This table covers 8 point defects in crystals that contain tin. For each of them it gives the density of states near the Fermi level, change in volume per atom and distance to the site's neighbours. The values come from PBEsol calculations run in the unnamed code.

| crystal | crystal structure | defect | DOS within 0.4 eV of the Fermi level (states/eV per atom) | change in volume (%) | mean distance to neighbours (Å) |
|---|---|---|---|---|---|
| Au5Sn | R32 | Mo-doped, cell of 24 atoms | 0.428 | −1.8 | 2.8538 |
| Nb3Sn | Pm-3n | Sb-doped, cell of 32 atoms | 1.134 | −0.1 | 2.9269 |
| SiGe6Sn | R3m | C-doped, cell of 32 atoms | 0.100 | −3.5 | 2.1068 |
| NbSn2 | Fddd | 4.17% Sb | 0.524 | −0.1 | 3.3522 |
| SiSn2Pb | P2_1/m | As-doped, cell of 32 atoms | 0.170 | −1.3 | 2.6721 |
| Ni4CuAuSn2 | R-3m | 6.25% Fe | 0.589 | 0.3 | 2.7533 |
| MnCo2Sn | Heusler | 25% Ga | 0.514 | −3.2 | 2.4548 |
| Sn | I4/mmm | 12.5% Pb | 0.549 | 2.3 | 3.3066 |

The highest density of states near the Fermi level in the table belongs to Sb-doped Nb3Sn, with 1.134 states/eV per atom. The lowest belongs to C-doped SiGe6Sn, with 0.100 states/eV per atom. Where the density of states near the Fermi level is higher, the change in volume per atom is mostly larger too.

Sb-doped Nb3Sn does not fit this pattern when set beside Sn with 12.5% Pb. Its density of states near the Fermi level is higher, 1.134 states/eV per atom against 0.549 states/eV per atom. Its change in volume per atom is smaller, −0.1 % against 2.3 %. The density of states near the Fermi level is almost equal for NbSn2 with 4.17% Sb and MnCo2Sn with 25% Ga, at 0.524 states/eV per atom and 0.514 states/eV per atom. The change in volume per atom is not. It is −0.1 % for NbSn2 with 4.17% Sb and −3.2 % for MnCo2Sn with 25% Ga.